Fluorine vacancies in crystals that contain fluorine: calculated defect formation energy and maximum shift of a host atom

The following table summarizes the defect formation energy and maximum shift of a host atom calculated for 10 fluorine vacancies in crystals that contain fluorine, where every calculation used PBE in GPAW.

```json
[
  {"crystal": "AlF3", "crystal structure": "Cmcm", "defect": "F vacancy (site 2 of 4), cell of 23 atoms", "defect formation energy (eV)": 6.65, "max. shift of a host atom (Å)": 0.106},
  {"crystal": "BaSr3F8", "crystal structure": "Pm-3m", "defect": "F vacancy, cell of 23 atoms", "defect formation energy (eV)": 6.43, "max. shift of a host atom (Å)": 0.040},
  {"crystal": "BaSrF4", "crystal structure": "Pmn2_1", "defect": "F vacancy (next to 1 Ba and 2 Sr), cell of 23 atoms", "defect formation energy (eV)": 6.28, "max. shift of a host atom (Å)": 0.077},
  {"crystal": "BaClF", "crystal structure": "P4/nmm", "defect": "F vacancy, cell of 23 atoms", "defect formation energy (eV)": 6.23, "max. shift of a host atom (Å)": 0.030},
  {"crystal": "Na5AgF6", "crystal structure": "P2/m", "defect": "F vacancy (site 3 of 4), cell of 23 atoms", "defect formation energy (eV)": 5.80, "max. shift of a host atom (Å)": 0.229},
  {"crystal": "RbCdF3", "crystal structure": "cubic perovskite", "defect": "F vacancy, cell of 39 atoms", "defect formation energy (eV)": 4.81, "max. shift of a host atom (Å)": 0.103},
  {"crystal": "MnZnF4", "crystal structure": "Cmmm", "defect": "F vacancy (next to 2 Mn and 1 Zn), cell of 23 atoms", "defect formation energy (eV)": 4.78, "max. shift of a host atom (Å)": 0.876},
  {"crystal": "CsP4F13", "crystal structure": "I-4", "defect": "F vacancy (site 3 of 4), cell of 35 atoms", "defect formation energy (eV)": 4.54, "max. shift of a host atom (Å)": 0.367},
  {"crystal": "CdF2", "crystal structure": "–", "defect": "F vacancy, sheet, cell of 35 atoms", "defect formation energy (eV)": 4.39, "max. shift of a host atom (Å)": 0.201},
  {"crystal": "Cs2CdHgF6", "crystal structure": "Fm-3m", "defect": "F vacancy, cell of 29 atoms", "defect formation energy (eV)": 3.59, "max. shift of a host atom (Å)": 0.310}
]
```

The maximum shift of a host atom ranges from 0.030 Å for the F vacancy in BaClF to 0.876 Å for the F vacancy in MnZnF4. The maximum shift of a host atom tends to decrease as the defect formation energy increases, so that crystals whose defect formation energy is higher mostly show a smaller maximum shift of a host atom. This trend does not hold for every pair, however. Of the F vacancy in AlF3 and the F vacancy in BaClF, the F vacancy in AlF3 has the higher defect formation energy (6.65 eV against 6.23 eV), yet its maximum shift of a host atom (0.106 Å) is larger than that of the F vacancy in BaClF (0.030 Å). While the defect formation energy hardly differs between the F vacancy in RbCdF3 (4.81 eV) and the F vacancy in MnZnF4 (4.78 eV), the maximum shift of a host atom does, being 0.103 Å for the former and 0.876 Å for the latter. A mean maximum shift of a host atom of 0.049 Å is found for the 3 crystals that contain barium, against 0.313 Å for the remaining crystals.

All defects are neutral, and their energies refer to atoms exchanged with the pure elements.